**Calculated volume per atom and density for crystals of space group P2_13**

Here are 16 crystals of space group P2_13. The columns show volume per atom and density. These are calculated values. The method is PET-OMat-S, and the program is UPET 0.3.1. One column is not computed: the mean atomic mass. It is taken from the formula.

```
crystal  volume per atom (Å³)  density (g/cm³)  mean atomic mass (u)
BaPtSi                  25.45            7.841                   120
FePb                    19.50           11.199                   132
WGe                     15.68           13.576                   128
AlPt                    14.83           12.436                   111
MnPb                    21.38           10.181                   131
VGe                     14.56            7.045                    62
MoSi                    14.49            7.105                    62
MnGe                    13.65            7.757                    64
AlPd                    14.72            7.525                    67
MnSi                    11.56            5.965                    42
PtGe                    16.87           13.177                   134
ReGe                    15.12           14.212                   129
NbGe                    17.26            7.963                    83
MoGe                    15.60            8.972                    84
AuSnSb                  25.69            9.425                   146
ZnPt                    15.01           14.405                   130
```

A larger volume per atom mostly goes with a higher mean atomic mass. The link is not strict. NbGe and ZnPt break this trend. NbGe has the larger volume per atom of the two, 17.26 Å³ against 15.01 Å³. Yet its mean atomic mass is lower: 83 u against 130 u.

A similar volume per atom does not mean a similar mean atomic mass. AlPd has 14.72 Å³ and ZnPt has 15.01 Å³. Yet their mean atomic mass values are 67 u and 130 u. AuSnSb has the largest volume per atom in the table, at 25.69 Å³. MnSi has the smallest, at 11.56 Å³.